# Calculated density, minimum direct gap and formation energy of crystals that contain germanium

So far, 14 crystals that contain germanium have been calculated with PBEsol in VASP, and their density, minimum direct gap and formation energy are listed in the table.

```
crystal	structure	density (g/cm³)	minimum direct gap (eV)	formation energy (eV/atom)
ZrSi2Ge3	P3m1	4.3	0.33	0.2019
Si5Ge7	R3	4.2	0.33	0.0222
Cs2Ge2Br3Cl3	P-4m2	4.1	0.44	-1.3190
Ge3Sn3N8	C2	6.3	0.67	0.0413
Hf2WGeO8	P2	7.5	0.81	-2.6711
Ti2GeSnO6	P4/mmm	5.5	1.37	-2.2081
ZnAl2GeN4	Pm	4.7	1.52	-0.8798
MgSiGeSnN4	Cm	4.9	1.57	-0.5114
Mg2Cd2SiGeO8	Imm2	5.4	1.71	-2.0729
MgCdWGeO6	R3	6.6	1.72	-1.8838
Cd2SiGeN4	P2_1	6.4	1.73	-0.3930
MgZn2GeO4	Pm	4.8	2.12	-1.6220
ZrSi2GeO8	Cm	4.6	4.26	-2.5309
ZrSiGeO6	P2	2.9	4.68	-2.5832
```

At 7.5 g/cm³, the density of Hf2WGeO8 is the highest in the set, while ZrSiGeO6 comes lowest with 2.9 g/cm³. Across these crystals, density does not follow formation energy in any obvious way.